**Computed defect formation energy and density of states near the Fermi level for tellurium vacancies**

For 12 tellurium vacancies, we calculated the defect formation energy and density of states near the Fermi level with r2SCAN+D3(BJ), using VASP, and the results are collected in the table below.

```
crystal     crystal structure                                      defect  defect formation energy (eV)  DOS within 0.4 eV of the Fermi level (states/eV per atom)
Zr3Te2                 I4/mmm                Te vacancy, cell of 24 atoms                          1.48                                                      0.674
TiTe2               CdI2 type                Te vacancy, cell of 26 atoms                          2.43                                                      0.580
Zr3TiTe7Se               P3m1  Te vacancy (site 4 of 7), cell of 35 atoms                          2.84                                                      0.491
CuTe                     Pmmn                Te vacancy, cell of 31 atoms                          1.41                                                      0.407
Zr2HfNbTe8               C2/m  Te vacancy (site 2 of 4), cell of 23 atoms                          2.91                                                      0.393
TaWTeS3                  P3m1                Te vacancy, cell of 23 atoms                          2.17                                                      0.367
PtTeSe                   P3m1                Te vacancy, cell of 26 atoms                          2.34                                                      0.359
Mo2Te3Se               P2_1/m  Te vacancy (site 3 of 3), cell of 23 atoms                          2.18                                                      0.347
NbW3Te8                    Pm  Te vacancy (site 8 of 8), cell of 23 atoms                          2.08                                                      0.345
HfSiTe                 P4/nmm                Te vacancy, cell of 23 atoms                          3.44                                                      0.335
Hf5Te3Se7                P3m1  Te vacancy (site 3 of 3), cell of 44 atoms                          3.08                                                      0.286
HfSnTe3S                   Pm  Te vacancy (site 3 of 3), cell of 23 atoms                          0.93                                                      0.232
```

Within this table, the defect formation energy and the density of states near the Fermi level show no clear relation to each other. The values of the defect formation energy span from 0.93 eV, found for the Te vacancy in HfSnTe3S, to 3.44 eV, found for the Te vacancy in HfSiTe.